Maximum gap near the Fermi level and distance to the site's neighbours of point defects in crystals that contain tungsten

Below are 15 point defects in crystals that contain tungsten with their maximum gap near the Fermi level and distance to the site's neighbours. The values come from GFN1-xTB calculations run in tblite 0.8.0.

```
crystal     crystal structure                                                                defect  max. gap near the Fermi level (eV)  mean distance to neighbours (Å)
WMoSe4                  P-6m2                                             I-doped, cell of 24 atoms                                0.79                            2.878
WSe2                 P6_3/mmc  Bi-doped, −0.5% biaxial strain in the (0001) plane, cell of 24 atoms                                0.44                            2.854
WMo3S8                     Cm                                                              12.5% Cl                                0.33                            2.804
W2Se3S                 Pmn2_1                                                              8.33% Sb                                0.56                            2.764
W2MoSe2S4                   –                                     Sb-doped, sheet, cell of 27 atoms                                1.22                            2.746
W3Se2S4                     –                                                         25% Sb, sheet                                1.10                            2.717
WSeS                    P-6m2                                                              8.33% Cl                                0.33                            2.658
WMoSeS3                  P3m1                                            Cl-doped, cell of 36 atoms                                1.08                            2.635
WS2                  P6_3/mmc                                            Cl-doped, cell of 24 atoms                                1.27                            2.617
W3MoSe4S4                P3m1                                            As-doped, cell of 36 atoms                                0.27                            2.545
Nb2W2MoS10                  –                                     Se-doped, sheet, cell of 30 atoms                                1.21                            2.537
WMoSe2S2                 P3m1                                             P-doped, cell of 48 atoms                                1.08                            2.498
WMoSe3S                Pmn2_1                                                               16.7% P                                0.26                            2.494
W3MoSe3S5                  Cm                                                                 10% P                                0.56                            2.463
W2SeS3                   Pmm2                                             P-doped, cell of 24 atoms                                0.84                            2.446
```

The maximum gap near the Fermi level is largest for Cl-doped WS2, at 1.27 eV, and smallest for WMoSe3S with 16.7% P, at 0.26 eV. Knowing the maximum gap near the Fermi level of a crystal here says little about its distance to the site's neighbours.